A table of films that contain indium with their mean nearest-neighbour distance, ionisation energy and band gap

In this exercise we examine 10 films that contain indium. The table reports their mean nearest-neighbour distance, ionisation energy and band gap, each calculated with LDA as implemented in SIESTA.

```
crystal          crystal structure                    film  mean nearest-neighbour distance (Å)  ionisation energy (eV)  band gap (eV)
NbInO4(001)                   P2/c                  10.3 Å                                 1.93                    6.88           2.49
In2O3(0001)                   R-3c                   9.7 Å                                 2.08                    7.12           1.52
InCuSe2(110)                 I-42d                   8.2 Å                                 2.41                    5.33           0.73
AlGaInAs3(100)                   –  8 Å, As at the surface                                 2.47                    5.13           1.01
InP(10-10)                wurtzite                  14.6 Å                                 2.51                    5.23           0.97
InCuTe2(110)                 I-42d                   8.7 Å                                 2.58                    4.85           0.80
InAs(110)              zinc blende                   6.6 Å                                 2.62                    5.05           0.37
In2SbAs(110)                     –  9 Å, As at the surface                                 2.70                    4.98           0.66
GaInBiSb(11-20)                R3m                   9.1 Å                                 2.72                    4.40           0.47
InSb(110)                        –  9 Å, Sb at the surface                                 2.81                    4.82           0.82
```

On the whole, crystals with a larger mean nearest-neighbour distance have a smaller band gap. One exception is InSb(110). Its mean nearest-neighbour distance of 2.81 Å exceeds the 2.62 Å of InAs(110), while its band gap, at 0.82 eV, is larger than that of InAs(110), at 0.37 eV. A second exception is found in InP(10-10) and InCuSe2(110): InP(10-10) has the larger mean nearest-neighbour distance (2.51 Å against 2.41 Å), yet its band gap of 0.97 eV is larger than that of InCuSe2(110), which is 0.73 eV. The band gap is largest for NbInO4(001), which reaches 2.49 eV, and smallest for InAs(110), which has 0.37 eV.